Table of formation energy and net spin moment per atom for crystals that contain manganese

This section collects formation energy and net spin moment per atom for 14 crystals that contain manganese. All values are my own PBE results from VASP.

| crystal | formation energy (eV/atom) | net moment per atom (μB) |
|---|---|---|
| Mn5PbTe5Se (P3m1) | −0.128 | 2.062 |
| Hf6Mn16Si7 (Fm-3m) | −0.459 | 0.658 |
| La5Mn4Al15Au (I4mm) | −0.333 | 0.565 |
| Zr3Hf4Mn (Pmm2) | 0.075 | 0.439 |
| Ba6MnBi5 (Pmmn) | −0.708 | 0.362 |
| MnCrIr2B2 (Amm2) | −0.311 | 0.326 |
| MnCr11P6 (Imm2) | −0.411 | 0.247 |
| NbMnCo (Amm2) | −0.170 | 0.152 |
| Mn3Cr3Ni16Si7 (P1) | −0.397 | 0.017 |
| Sc3MnGe3 (Pnma) | −0.683 | 0.000 |
| Y2MnP3 (P6_3/mmc) | −0.843 | 0.000 |
| YMn4Sn8 (I4/mmm) | 0.054 | 0.000 |
| Mn2IrC2 (Cmcm) | 0.334 | 0.000 |
| MnCdTe2 (C2/m) | −0.174 | 0.000 |

Sorting by formation energy does not bring the net spin moment per atom into any clear order.